# Computed density and mean nearest-neighbour distance of crystals that contain platinum

The following values are calculated, not measured: density and mean nearest-neighbour distance for 10 crystals that contain platinum, obtained with rev-vdW-DF2 in CP2K. Note that the mean atomic mass column comes from the chemical formula, not from the calculations.

```
crystal	mean atomic mass (u)	density (g/cm³)	mean nearest-neighbour distance (Å)
PtRh (P4/mmm)	149.00	16.8	2.750
LuPtBi (half-Heusler)	193.01	13.0	2.887
Ta5Pt3Si8 (Pm)	107.17	11.6	2.491
TiPtGe (half-Heusler)	105.19	9.8	2.591
Li2PtSb (F-43m)	82.68	8.5	2.762
PtSn2Se6 (P-3m1)	100.70	6.7	2.702
PtSnSe2S2 (C2/m)	89.31	6.6	2.495
Cs2PtF6 (P-3m1)	63.88	5.6	2.239
Ti2PtSe2S4 (P-3m1)	64.11	5.3	2.448
K2PtF6 (P-3m1)	43.03	4.8	2.160
```

As a rule, though not without exceptions, a higher mean atomic mass goes together with a higher density in this table. One departure from the trend: LuPtBi has a higher mean atomic mass than PtRh (193.01 u versus 149.00 u), while its density is lower (13.0 g/cm³ versus 16.8 g/cm³). The lower density of LuPtBi follows entirely from the space its atoms occupy. Its volume per atom is 24.70 Å³, against 14.71 Å³ for PtRh, and this more than compensates for the higher mean atomic mass, density being mean atomic mass divided by volume per atom. The density ranges from 4.8 g/cm³ for K2PtF6 to 16.8 g/cm³ for PtRh.